## Isotopically pure lattice thermal conductivity at 300 K, maximum zone-centre phonon frequency without LO shift and minimum optical phonon frequency of crystals that contain sulfur

Calculated isotopically pure lattice thermal conductivity at 300 K, maximum zone-centre phonon frequency without LO shift and minimum optical phonon frequency are tabulated for 11 crystals that contain sulfur. Calculations were done with PBEsol in VASP 6.6.1.

```
crystal    structure  lattice thermal conductivity at 300 K, single isotopes (W/(m K))  max. phonon at Γ, no LO shift (cm⁻¹)  min. optical phonon at Γ (cm⁻¹)
BeS         wurtzite                                                            162.72                                   610                              157
Be2SeS         I-42d                                                             74.77                                   636                              157
Zn4SeS3         Pmm2                                                             20.91                                   328                               62
BPS4             I-4                                                             16.62                                   673                              133
Zn2CdSe2S       Imm2                                                              9.51                                   284                               50
Zn3Te2S         P3m1                                                              7.90                                   300                               34
Sr2CaS3        P-3m1                                                              7.48                                   289                               93
Al2CdS4          I-4                                                              6.78                                   446                               87
ZnCd2SeS2      I-4m2                                                              6.00                                   294                               41
InTlS2      P6_3/mmc                                                              1.38                                   279                               35
Hg3TeS2        I-4m2                                                              0.57                                   247                               17
```

The maximum zone-centre phonon frequency without LO shift ranges from 247 cm⁻¹ for Hg3TeS2 to 673 cm⁻¹ for BPS4. Where the maximum zone-centre phonon frequency without LO shift is higher, the minimum optical phonon frequency is usually higher as well. Compare Zn3Te2S (maximum zone-centre phonon frequency without LO shift 300 cm⁻¹, minimum optical phonon frequency 34 cm⁻¹) with Zn2CdSe2S (maximum zone-centre phonon frequency without LO shift 284 cm⁻¹, minimum optical phonon frequency 50 cm⁻¹). Zn3Te2S has the higher maximum zone-centre phonon frequency without LO shift, yet the lower minimum optical phonon frequency. Another exception is given by Zn4SeS3 and Sr2CaS3. The maximum zone-centre phonon frequency without LO shift of Zn4SeS3 is higher, at 328 cm⁻¹ against 289 cm⁻¹, but its minimum optical phonon frequency of 62 cm⁻¹ is lower than that of Sr2CaS3, which is 93 cm⁻¹. The 4 crystals that contain zinc have a mean maximum zone-centre phonon frequency without LO shift of 302 cm⁻¹, the others a mean of 454 cm⁻¹.